## Comparing minimum direct gaps across crystals that contain silicon

For 8 crystals that contain silicon, we worked out the minimum direct gaps. The method was RPBE+D3, and the program was VASP. The table shows the values. The relaxation of the structures was done beforehand, with PBEsol. We did not calculate the mean atomic mass. It comes directly from the formula of each crystal.

\begin{tabular}{lrrr}
\hline
crystal & structure & minimum direct gap (eV) & mean atomic mass (u) \\
\hline
Si3N4 & I-43d & 4.34 & 20.04 \\
Si3N4 & P6\_3/m & 4.59 & 20.04 \\
Si3As4 & P31c & 0.30 & 54.85 \\
Si3P4 & P31c & 0.87 & 29.74 \\
Si3N4 & P31c & 4.83 & 20.04 \\
SiO2 & rutile & 5.23 & 20.03 \\
In2SiGeO7 & Cm & 2.71 & 40.21 \\
SiC & P6\_3mc & 3.35 & 20.05 \\
\hline
\end{tabular}

The minimum direct gap is largest for SiO2, at 5.23 eV. It is smallest for Si3As4, at 0.30 eV. In most cases, a higher mean atomic mass goes with a smaller minimum direct gap. There may be exceptions. The trend does not hold for In2SiGeO7 and Si3P4. In2SiGeO7 has a mean atomic mass of 40.21 u and Si3P4 one of 29.74 u. Still, the minimum direct gap of In2SiGeO7 is larger: 2.71 eV against 0.87 eV. Taking only the 3 crystals that contain nitrogen, the mean minimum direct gap is 4.59 eV. Taking all the others, it is 2.49 eV. We can follow one element down its group: Si3N4 (P31c) 4.83 eV, Si3P4 0.87 eV, Si3As4 0.30 eV. The minimum direct gap drops from each crystal to the next.